Results for crystals that contain germanium: minimum optical phonon frequency, bulk modulus and minimum direct gap

Below are minimum optical phonon frequency, bulk modulus and minimum direct gap of 8 crystals that contain germanium. All values come from LDA calculations run in CP2K 2026.2.

| crystal | structure | min. optical phonon at Γ (cm⁻¹) | bulk modulus (GPa) | minimum direct gap (eV) |
|---|---|---|---|---|
| Sc2Ge2Se5 | P-3m1 | 43.63 | 45 | 0.7 |
| Si5Ge3 | P-43m | 99.34 | 89 | 0.4 |
| Si3Ge5Sn2 | Imm2 | 56.68 | 72 | 0.4 |
| Si2Ge3Sn | I-4m2 | 66.64 | 74 | 0.3 |
| Sc2Ge2Te5 | P-3m1 | 38.67 | 41 | 0.7 |
| ZrGeO4 | I-4m2 | 154.24 | 190 | 3.6 |
| SiGe | wurtzite | 72.49 | 86 | 0.6 |
| Si3Ge | P-4m2 | 122.93 | 92 | 0.6 |

Here the bulk modulus rises strictly with the minimum optical phonon frequency: both give one and the same order. The minimum optical phonon frequency is highest for ZrGeO4 and lowest for Sc2Ge2Te5, at 154.24 cm⁻¹ and 38.67 cm⁻¹.